For this exercise we took 16 crystals that contain oxygen and calculated their minimum direct gaps with LDA, using GPAW 26.7.0. The results are in the table. As a first step, done beforehand, the crystal structures had been relaxed with r2SCAN. The mean atomic mass depended only on the formula, so it was not part of the calculated results.

| crystal | minimum direct gap (eV) | mean atomic mass (u) |
|---|---|---|
| ScTaPb2O6 (P4/mmm) | 1.96 | 73.6 |
| ZrHf3O8 (P-43m) | 4.23 | 62.9 |
| ZrIn2PbO6 (R32) | 2.10 | 62.4 |
| Sr3Ta2O8 (R-3m) | 4.01 | 57.9 |
| SrZr2PbO6 (Cmmm) | 3.05 | 57.3 |
| In2O3 (Pbcn) | 0.87 | 55.5 |
| CsLuTi2O6 (Amm2) | 2.95 | 50.0 |
| Sr2ScNbO6 (P4/mmm) | 0.87 | 40.9 |
| Y4SiO8 (C2/m) | 3.50 | 39.4 |
| Nb2O5 (Pbam) | 2.58 | 38.0 |
| Ga2O3 (R3m) | 1.89 | 37.5 |
| SrTiO3 (Imma) | 1.83 | 36.7 |
| ZrTiO4 (R-3m) | 1.77 | 33.8 |
| YAl2GaO6 (R3) | 4.14 | 30.9 |
| MgZnO2 (P-6m2) | 1.96 | 30.4 |
| Li2SnO3 (Cmc2_1) | 2.07 | 30.1 |

In this set of crystals, the mean atomic mass told us little about the minimum direct gap. We saw no clear pattern between them. We compared YAl2GaO6 and MgZnO2, which had nearly the same mean atomic mass: 30.9 u and 30.4 u. Their minimum direct gap came out clearly different, at 4.14 eV and 1.96 eV.